Results on band gaps for crystals that contain oxygen

Calculations with Quantum ESPRESSO at the r2SCAN level have now been completed for 12 crystals that contain oxygen, and the table gives their band gaps. Relaxation of the structures had been done with PBE before this step. Mean atomic masses were taken from the formulas, not from the calculations.

```
crystal             mean atomic mass (u)  band gap (eV)
Na3BrO (Pm-3m)                        33           2.39
YScO3 (Pnma)                          36           5.14
ZrO2 (Pca2_1)                         41           4.43
BaSrTi2O6 (I4mm)                      42           2.34
Cs3ScV2O8 (P-3m1)                     48           3.52
BaSrZr2O6 (P4/mmm)                    50           3.80
BaSrLiReO6 (F-43m)                    51           2.13
TaHO2 (P4/mmm)                        53           1.47
ZrHfO4 (P-4m2)                        56           4.72
La2O3 (P6/mmm)                        65           1.92
BaCdO2 (P4/mmm)                       70           0.00
ZrHf4C4O (R3m)                        87           0.00
```

In general, the mean atomic mass is lower where the band gap is larger, with some exceptions. For ZrHfO4 and BaSrTi2O6, things go the other way: ZrHfO4 leads in band gap with 4.72 eV against 2.34 eV, but its mean atomic mass is higher, at 56 u compared with 42 u.